Hydrogen interstitials: density of states near the Fermi level and defect formation energy

Below, density of states near the Fermi level and defect formation energy for 11 hydrogen interstitials. All of it was calculated in the unnamed plane-wave code at the PBE level.

```
crystal  crystal structure                            defect  DOS within 0.4 eV of the Fermi level (states/eV per atom)  defect formation energy (eV)
YTiSi               P4/nmm  H interstitial, cell of 25 atoms                                                        1.0                        -0.742
Ti2SeS                Imm2  H interstitial, cell of 33 atoms                                                        0.4                        -0.099
GeC                   Imm2  H interstitial, cell of 31 atoms                                                        0.3                         0.021
BaEuSi4              P-3m1  H interstitial, cell of 25 atoms                                                        0.7                         0.118
ZrGa3               I4/mmm  H interstitial, cell of 33 atoms                                                        0.2                         0.602
Re2C              P6_3/mmc  H interstitial, cell of 25 atoms                                                        0.3                         0.632
Si5GeC4               Imm2  H interstitial, cell of 31 atoms                                                        0.1                         0.642
WMo                   Cmmm  H interstitial, cell of 33 atoms                                                        0.6                         0.706
AlIn6                 C2/m  H interstitial, cell of 36 atoms                                                        0.4                         0.926
Mo3B2               P4/mbm  H interstitial, cell of 31 atoms                                                        0.5                         0.942
Bi                    R-3m  H interstitial, cell of 33 atoms                                                        0.3                         0.995
```

Sorting by density of states near the Fermi level does not put the defect formation energy in any recognisable order. Looking at defect formation energy, the range runs from -0.742 eV for the H interstitial in YTiSi up to 0.995 eV for the H interstitial in Bi. The mean defect formation energy is 0.006 eV for the 3 crystals that contain silicon and 0.591 eV for all the others.

The defect energies are for neutral defects, with atoms exchanged with the pure elements.